The table below lists the minimum direct gap, ionisation energy, mean nearest-neighbour distance and electron affinity of 13 films with (010) faces that contain phosphorus, as calculated with PBEsol in the unnamed code.

```
crystal	crystal structure	film	minimum direct gap (eV)	ionisation energy (eV)	mean nearest-neighbour distance (Å)	electron affinity (eV)
SbPO4(010)	P2_1/m	18.2 Å	3.7	6.79	1.6488	3.177
In5Sb2AsP2(010)	Cm	4.4 Å	1.5	5.08	2.5669	3.636
AlGaIn2P4(010)	Cm	4.0 Å	2.1	5.60	2.3479	3.760
AlGa3P2N2(010)	Cm	7.0 Å	1.7	5.47	1.9926	3.821
AlInP2(010)	Pmc2_1	13.8 Å	1.7	5.37	2.4105	3.998
AlIn2P3(010)	Imm2	12.2 Å	1.5	5.30	2.4224	4.074
Ga4SbAsP2(010)	Cm	8.0 Å	1.4	5.02	2.3867	4.118
Ga3InSb2AsP(010)	Cm	10.5 Å	0.8	4.79	2.4673	4.143
AlGa4As4P(010)	Cm	7.9 Å	1.2	5.13	2.3959	4.150
ZnSnAsP(010)	Cc	4.1 Å	1.3	5.21	2.3825	4.283
In3AsP2(010)	Imm2	18.9 Å	0.6	5.03	2.5496	4.387
Al5As2P3(010)	Imm2	9.8 Å	1.2	5.63	2.3725	4.745
GaInAsP(010)	Cm	6.1 Å	0.6	5.14	2.4293	4.781
```

The ionisation energies range from 4.79 eV for Ga3InSb2AsP(010) to 6.79 eV for SbPO4(010). When the crystals are compared in pairs, the one with the larger mean nearest-neighbour distance usually has the lower ionisation energy. Compare GaInAsP(010) and Ga4SbAsP2(010): the mean nearest-neighbour distance is larger for GaInAsP(010) (2.4293 Å against 2.3867 Å), whereas the ionisation energy of GaInAsP(010) is higher (5.14 eV against 5.02 eV). This does not follow the tendency. In5Sb2AsP2(010) and Ga3InSb2AsP(010) likewise depart from the tendency. The mean nearest-neighbour distance of In5Sb2AsP2(010) is larger (2.5669 Å versus 2.4673 Å), but its ionisation energy of 5.08 eV is higher than the 4.79 eV obtained for Ga3InSb2AsP(010). For the subset of 8 crystals that contain arsenic, the average ionisation energy amounts to 5.13 eV, whereas the other crystals average 5.71 eV.